# Calculated maximum gap near the Fermi level and maximum atomic spin moment for point defects in crystals that contain aluminium

We calculated the maximum gap near the Fermi level and maximum atomic spin moment of 11 point defects in crystals that contain aluminium with PW91 in SIESTA, and the table collects the results. The structures used here had first been relaxed with PBE.

```json
[
  {"crystal": "Mg2Al3GaO8", "crystal structure": "C2/m", "defect": "Na-doped, cell of 28 atoms", "max. gap near the Fermi level (eV)": 3.263, "max. spin moment of an atom (μB)": 0.21},
  {"crystal": "AlGa3O6", "crystal structure": "R3", "defect": "Pb-doped, cell of 40 atoms", "max. gap near the Fermi level (eV)": 1.383, "max. spin moment of an atom (μB)": 0.22},
  {"crystal": "GaAlN2", "crystal structure": "P3m1", "defect": "Ga interstitial, cell of 37 atoms", "max. gap near the Fermi level (eV)": 1.228, "max. spin moment of an atom (μB)": 0.24},
  {"crystal": "ScAlN2", "crystal structure": "P3m1", "defect": "Cu interstitial, cell of 37 atoms", "max. gap near the Fermi level (eV)": 2.048, "max. spin moment of an atom (μB)": 0.25},
  {"crystal": "Al5GaN6", "crystal structure": "Cm", "defect": "Al interstitial, cell of 37 atoms", "max. gap near the Fermi level (eV)": 1.147, "max. spin moment of an atom (μB)": 0.25},
  {"crystal": "LaYAl2O6", "crystal structure": "R32", "defect": "Al vacancy, cell of 39 atoms", "max. gap near the Fermi level (eV)": 4.418, "max. spin moment of an atom (μB)": 0.41},
  {"crystal": "Al2GaInO6", "crystal structure": "R3", "defect": "In vacancy, cell of 39 atoms", "max. gap near the Fermi level (eV)": 2.728, "max. spin moment of an atom (μB)": 0.55},
  {"crystal": "NbAlO4", "crystal structure": "C2/m", "defect": "N-doped, cell of 48 atoms", "max. gap near the Fermi level (eV)": 2.005, "max. spin moment of an atom (μB)": 0.64},
  {"crystal": "AlGa2N3", "crystal structure": "P3m1", "defect": "Al vacancy, cell of 23 atoms", "max. gap near the Fermi level (eV)": 0.805, "max. spin moment of an atom (μB)": 0.67},
  {"crystal": "BaTiAl2O6", "crystal structure": "R-3", "defect": "Ni-doped, cell of 40 atoms", "max. gap near the Fermi level (eV)": 0.954, "max. spin moment of an atom (μB)": 0.74},
  {"crystal": "Be2Al3GaO8", "crystal structure": "Pm", "defect": "Al vacancy (site 1 of 3), cell of 41 atoms", "max. gap near the Fermi level (eV)": 2.964, "max. spin moment of an atom (μB)": 1.02}
]
```

The maximum gap near the Fermi level does not follow the maximum atomic spin moment in any clear way here. The 7 crystals that contain oxygen have a mean maximum gap near the Fermi level of 2.531 eV, the others one of 1.307 eV. Among these crystals, the Al vacancy in AlGa2N3 has the smallest maximum gap near the Fermi level, 0.805 eV, while that of the Al vacancy in LaYAl2O6 is largest, 4.418 eV.